Calculated values of formation energy and density of states at the Fermi level for 7 crystals of space group I4mm are collected in the table. The calculations used PBEsol in SIESTA. The mean atomic mass is not a result of the calculations but follows directly from the formula.

| crystal | formation energy (eV/atom) | mean atomic mass (u) | DOS at the Fermi level (states/eV per atom) |
|---|---|---|---|
| Sr2Mn2ZnPb3 | 0.0728 | 122 | 0.80 |
| Sr2Mn2ZnSn3 | -0.0638 | 88 | 0.61 |
| Sr2Mn2ZnBi3 | -0.1198 | 122 | 0.55 |
| Sr2Mn2ZnSb3 | -0.2211 | 89 | 0.69 |
| Sr2Mn2ZnAs3 | -0.3345 | 72 | 0.59 |
| WMoO5 | -1.9361 | 51 | 0.39 |
| VWO5 | -2.1836 | 45 | 0.30 |

Looking at the density of states at the Fermi level alone, the range runs from 0.30 states/eV per atom for VWO5 to 0.80 states/eV per atom for Sr2Mn2ZnPb3. A tendency is clear: where the formation energy is higher, the density of states at the Fermi level is mostly higher too. Sr2Mn2ZnSn3 runs against this: its formation energy is higher than that of Sr2Mn2ZnSb3 (-0.0638 eV/atom against -0.2211 eV/atom), yet its density of states at the Fermi level, 0.61 states/eV per atom, is lower than the 0.69 states/eV per atom of Sr2Mn2ZnSb3.